## Crystals of space group P4/mbm that contain silicon: elastic constant C44, longitudinal speed of sound and lattice parameter c

The table we put together listed the elastic constant C44, longitudinal speed of sound and lattice parameter c of 9 crystals of space group P4/mbm that contain silicon, all calculated with PET-OMat-S in UPET.

| crystal | C44 (GPa) | longitudinal speed of sound (km/s) | c (Å) |
|---|---|---|---|
| TiTa2Si2 | 138 | 5.88 | 3.4942 |
| Zr2WSi2 | 128 | 6.22 | 3.7750 |
| Hf2TaSi2 | 123 | 5.18 | 3.7156 |
| Ti2IrSi2 | 110 | 6.42 | 3.9179 |
| Ti2PdSi2 | 109 | 6.93 | 3.7811 |
| Zr2TaSi2 | 108 | 5.97 | 3.7582 |
| Ti2RuSi2 | 106 | 7.16 | 3.8578 |
| Ti2PtSi2 | 101 | 6.04 | 3.8674 |
| Lu2Pd2Si | 44 | 3.74 | 3.7701 |

- Ti2IrSi2 stood out with the largest lattice parameter c of the set, 3.9179 Å, and TiTa2Si2 with the smallest lattice parameter c, 3.4942 Å.
- As a tendency rather than a strict rule, the crystals with the larger lattice parameters c also had the higher longitudinal speeds of sound.
- Ti2IrSi2 and Ti2RuSi2 were among the cases that broke the trend. With 3.9179 Å, Ti2IrSi2 had a lattice parameter c that was larger than the 3.8578 Å of Ti2RuSi2, and still its longitudinal speed of sound of 6.42 km/s was lower than the 7.16 km/s of Ti2RuSi2.
- We grouped together the 3 crystals that contain tantalum. Their lattice parameter c averaged 3.6560 Å, while the other crystals averaged 3.8282 Å.